Crystals of three elements, maximum atomic spin moment and degree of spin polarisation near the Fermi level

The table below lists maximum atomic spin moment and degree of spin polarisation near the Fermi level for 12 crystals of three elements, all calculated with LDA in Quantum ESPRESSO. The structures used here were relaxed with PBEsol first.

```
crystal             max. spin moment of an atom (μB)  degree of spin polarisation (%)
Hf3CrN4 (Pm-3m)                                2.475                             5.03
Fe3SbO6 (R3)                                   3.288                            21.78
Mn4Se3S (P-43m)                                3.970                            33.07
Cr4C3N (Pm-3m)                                 1.069                            41.19
MgCuO2 (Pmn2_1)                                0.436                            45.26
Fe4Co4N (I4/mmm)                               2.192                            52.09
AlCo2Pt (I4/mmm)                               1.304                            57.45
Mn3Cu5Ag2 (P4/mmm)                             3.244                            57.49
FeCo2Ni (P2/m)                                 2.486                            59.01
NbCrO4 (I-4m2)                                 2.285                            70.28
CoNi6Pt (P4/mmm)                               1.800                            71.06
Fe3Co2Ni (P4/mmm)                              2.704                            74.59
```

In this table, maximum atomic spin moment and degree of spin polarisation near the Fermi level don't show any clear relation. The degree of spin polarisation near the Fermi level of Fe3Co2Ni is highest in the table at 74.59 %, while that of Hf3CrN4 is lowest at 5.03 %.